The distance to the site's neighbours, maximum gap near the Fermi level and change in volume per atom in this table rest on calculations with r2SCAN+D3(BJ)-ATM in the unnamed code and cover 10 point defects in crystals that contain cadmium.

| crystal | crystal structure | defect | mean distance to neighbours (Å) | max. gap near the Fermi level (eV) | change in volume (%) |
|---|---|---|---|---|---|
| CdCN2 | R-3m | Ge-doped, cell of 64 atoms | 1.671 | 2.042 | 1.5 |
| ZnCdHgS3 | Cm | Se-doped, cell of 36 atoms | 2.615 | 1.085 | 0.7 |
| Mg3Cd3Se5S | P3m1 | Cl-doped, cell of 48 atoms | 2.744 | 1.683 | 0.7 |
| CdSnO3 | Pnma | 12.5% Bi | 2.178 | 1.156 | 2.1 |
| Zn2CdHgTe2Se2 | Pm | 25% Sb | 2.927 | 0.324 | 2.0 |
| Cd6Se5S | R3 | 4.17% Ag | 2.602 | 1.064 | -0.4 |
| ZnCdSe2 | P3m1 | As-doped, cell of 36 atoms | 2.449 | 1.259 | -0.3 |
| CdSiAs2 | I-42d | Ga-doped, cell of 40 atoms | 2.531 | 0.951 | -0.2 |
| In2CdTe4 | I-4 | Sb-doped, cell of 35 atoms | 3.003 | 1.203 | 1.2 |
| AlCdBiTe | R3m | P-doped, cell of 28 atoms | 2.455 | 0.496 | -2.3 |

At 2.1 %, the change in volume per atom of CdSnO3 with 12.5% Bi is the largest in the table. The smallest change in volume per atom belongs to P-doped AlCdBiTe, with -2.3 %. No clear pattern connects the maximum gaps near the Fermi level in this table with the changes in volume per atom.